Listed here are 16 films with (110) faces and their density of states near the Fermi level and maximum atomic spin moment, each value calculated by VASP with r2SCAN. Relaxation of the structures was done earlier, with PBE.

\begin{tabular}{lrrrr}
\hline
crystal & crystal structure & film & DOS within 0.2 eV of the Fermi level (states/eV per atom) & max. spin moment of an atom (μB) \\
\hline
MnPtSb(110) & half-Heusler & 11.0 Å & 0.42 & 4.2 \\
MnFeCoPt(110) & P4mm & 8.2 Å & 0.47 & 4.1 \\
MnGa(110) & P4/mmm & 5.8 Å & 0.57 & 3.8 \\
FeRu2Si(110) & Heusler & 4.2 Å & 0.87 & 3.2 \\
Mn3Si(110) & Fm-3m & 8.0 Å & 0.85 & 3.2 \\
FeCo(110) & CsCl type & 12.1 Å & 0.37 & 3.1 \\
Al2Fe3Ru3(110) & – & 8 Å, Ru at the surface & 0.80 & 2.8 \\
Li3Al2Fe3(110) & – & 8 Å, Li at the surface & 0.45 & 2.7 \\
AlFe(110) & CsCl type & 8.2 Å & 0.65 & 2.6 \\
Co2NiIr(110) & Pmmm & 6.3 Å & 0.86 & 2.1 \\
CoNiCu(110) & I4mm & 8.8 Å & 0.85 & 2.1 \\
NiCuRu(110) & I4mm & 7.3 Å & 1.02 & 1.8 \\
Al2CoPt(110) & P4/mmm & 8.5 Å & 0.34 & 1.2 \\
Al2CoRh(110) & P4/mmm & 8.3 Å & 0.33 & 1.1 \\
NiMoSi(110) & half-Heusler & 7.9 Å & 0.81 & 1.1 \\
CoMoSi(110) & half-Heusler & 3.9 Å & 0.51 & 0.5 \\
\hline
\end{tabular}

The maximum atomic spin moment of MnPtSb(110), 4.2 μB, is the largest in the table. That of CoMoSi(110), 0.5 μB, is the smallest. Between density of states near the Fermi level and maximum atomic spin moment the table shows no evident link.

Al2Fe3Ru3(110) and NiMoSi(110) have nearly equal density of states near the Fermi level (0.80 states/eV per atom, 0.81 states/eV per atom) but clearly different maximum atomic spin moment (2.8 μB, 1.1 μB). Mean maximum atomic spin moment: 3.8 μB for the 4 crystals that contain manganese, 2.0 μB for the others.